### Computed lattice parameter b, Young's modulus and bulk modulus for crystals of space group Fmm2

What follows is a table of 11 crystals of space group Fmm2 with their lattice parameter b, Young's modulus and bulk modulus, each value calculated with PBE in VASP 6.6.1.

| crystal | b (Å) | Young's modulus (GPa) | bulk modulus (GPa) |
|---|---|---|---|
| Ca2Cd2SbAsI2 | 10.368 | 10 | 15.8 |
| Na3SbSe2S2 | 10.867 | 20 | 18.0 |
| ZnCd3Te2Se2 | 8.949 | 43 | 41.9 |
| Mg2Zn2TeSe3 | 8.474 | 50 | 46.9 |
| MgZnCd2Se2S2 | 8.362 | 51 | 52.6 |
| Zn3CdTe2Se2 | 8.622 | 55 | 46.4 |
| Al2GaInSb2As2 | 8.637 | 75 | 51.6 |
| Al3GaSb2As2 | 8.465 | 84 | 55.7 |
| Si3Sn | 9.706 | 92 | 64.1 |
| Si3Ge | 9.514 | 112 | 74.4 |
| Be6BiAsP2 | 7.545 | 128 | 78.6 |

The Young's modulus follows the bulk modulus fairly well, in the sense that crystals whose bulk modulus is higher mostly have a higher Young's modulus too. Not every pair fits, though. Mg2Zn2TeSe3 has a bulk modulus of 46.9 GPa and Zn3CdTe2Se2 one of 46.4 GPa, so Mg2Zn2TeSe3 is the one with the higher bulk modulus, and still its Young's modulus of 50 GPa is lower than the 55 GPa of Zn3CdTe2Se2. Among the crystals that contain cadmium, of which there are 4, the mean Young's modulus comes to 40 GPa. The other crystals have a mean of 80 GPa. Be6BiAsP2 comes out with the highest Young's modulus in the table (128 GPa), and Ca2Cd2SbAsI2 with the lowest Young's modulus (10 GPa).